Table of ionisation energy and band gap: films that contain antimony

The following table holds 18 films that contain antimony together with their ionisation energy and band gap, all calculated by me with PBEsol in the unnamed plane-wave code.

| crystal | crystal structure | film | ionisation energy (eV) | band gap (eV) |
|---|---|---|---|---|
| BaSrCa2Sb2O(100) | I4mm | 9.6 Å | 2.571 | 0.4 |
| Cs3K2AgSb2(11-20) | R-3m | 9.3 Å | 2.612 | 0.3 |
| Sr2MgSb2(010) | Cmc2_1 | 8.8 Å | 3.189 | 0.8 |
| NaSb(001) | P2_1/c | 16.4 Å | 3.436 | 0.7 |
| SrCaSbI(110) | P4/mmm | 16.5 Å | 3.456 | 0.2 |
| AlGaInSb2P(110) | C222_1 | 11.5 Å | 4.431 | 0.7 |
| AlGa2Sb3(110) | C222_1 | 5.8 Å | 4.454 | 0.4 |
| Ga3In3Sb2As4(010) | Cm | 19.2 Å | 4.548 | 0.3 |
| Al2Ga3Sb4As(100) | Imm2 | 8.6 Å | 4.700 | 0.5 |
| AlSb(110) | zinc blende | 10.9 Å | 4.865 | 0.4 |
| CaMg2Sb2(10-11) | P-3m1 | 17.7 Å | 4.938 | 0.8 |
| CdSnSb2(11-20) | R3m | 4.6 Å | 4.945 | 0.7 |
| AlIn4Sb2P3(11-20) | R3m | 8.6 Å | 4.997 | 1.0 |
| Al2GaInSbAs3(010) | Cm | 10.4 Å | 5.011 | 0.7 |
| Ga2SbAs(11-20) | R3m | 4.2 Å | 5.029 | 1.2 |
| In5Sb2P3(100) | Imm2 | 4.3 Å | 5.162 | 1.5 |
| AlGaSbP(11-20) | R3m | 4.2 Å | 5.417 | 1.6 |
| Al5SbAs3P(11-20) | R3m | 4.0 Å | 5.610 | 1.8 |

Among these crystals, the band gap of Al5SbAs3P(11-20) is largest, at 1.8 eV, while that of SrCaSbI(110) is smallest, at 0.2 eV. In most cases, the crystal with the larger band gap also has the higher ionisation energy. Not every pair follows this. For Sr2MgSb2(010) the band gap is 0.8 eV and for AlSb(110) it is 0.4 eV, so Sr2MgSb2(010) has the larger band gap, yet the ionisation energy of Sr2MgSb2(010), 3.189 eV, is lower than that of AlSb(110), 4.865 eV. Split into two groups, the table gives a mean band gap of 1.3 eV for the 5 crystals that contain phosphorus and 0.6 eV for all others.